The following table contains calculated values of densities of states near the Fermi level for 10 crystals that contain nickel. The calculations were carried out in CP2K with PBE. A different method, PBEsol, had been used to relax the crystal structures before these calculations were made. The column of mean atomic mass was not produced by the calculations. It is simply worked out from the formula.

| crystal | mean atomic mass (u) | DOS within 0.2 eV of the Fermi level (states/eV per atom) |
|---|---|---|
| Al2NiRu (Cmmm) | 53 | 0.242 |
| GaNi2Sb (Pmn2_1) | 77 | 0.316 |
| NiRuSi4 (R-3m) | 45 | 0.345 |
| Ti2NiSe2S2 (Cm) | 54 | 0.384 |
| Ni3Sn2Sb2 (Cm) | 94 | 0.415 |
| Ni2AsP (C2/m) | 56 | 0.442 |
| NiRuGe4 (R-3m) | 75 | 0.475 |
| Ni3Cu3Sn2 (Amm2) | 76 | 0.531 |
| NiAg3 (Pmm2) | 96 | 0.572 |
| NiPtRu2 (C2/m) | 114 | 1.421 |

- The highest density of states near the Fermi level in the table is found for NiPtRu2 (1.421 states/eV per atom), and the lowest density of states near the Fermi level for Al2NiRu (0.242 states/eV per atom).
- When the crystals are compared in pairs, the one with the higher mean atomic mass usually also has the higher density of states near the Fermi level.
- The trend does not hold everywhere. Compared with Ni2AsP, GaNi2Sb has a higher mean atomic mass (77 u against 56 u), but its density of states near the Fermi level is lower (0.316 states/eV per atom against 0.442 states/eV per atom).